Band gaps of crystals that contain magnesium

What follows is a table of band gaps for 7 crystals that contain magnesium, computed with mBJ in VASP. The crystal structures had been relaxed with PBEsol before these calculations. Unlike the other columns, the mean atomic mass follows from the formula alone.

| crystal | structure | mean atomic mass (u) | band gap (eV) |
|---|---|---|---|
| MgZnCd4Te6 | Cm | 108.7 | 2.10 |
| Mg3Zn2S5 | Immm | 36.4 | 2.68 |
| Mg2ZnSnO4 | I4mm | 37.1 | 2.70 |
| Mg4SiPbO8 | F-43m | 32.9 | 3.20 |
| Mg2HfSnO6 | I4/m | 44.2 | 4.42 |
| MgZnAl4O8 | F-43m | 23.3 | 6.21 |
| MgZn3F8 | Immm | 31.0 | 7.17 |

There is a tendency for band gap and mean atomic mass to move in opposite directions: where the band gap is larger, the mean atomic mass is usually lower. Against the tendency, Mg2HfSnO6 and Mg3Zn2S5 stand the other way round in mean atomic mass: Mg2HfSnO6 has the larger band gap (4.42 eV vs. 2.68 eV), but a mean atomic mass of 44.2 u, which is higher than 36.4 u. For MgZnCd4Te6 the band gap is 2.10 eV, the smallest in the set, whereas MgZn3F8 reaches 7.17 eV, the largest.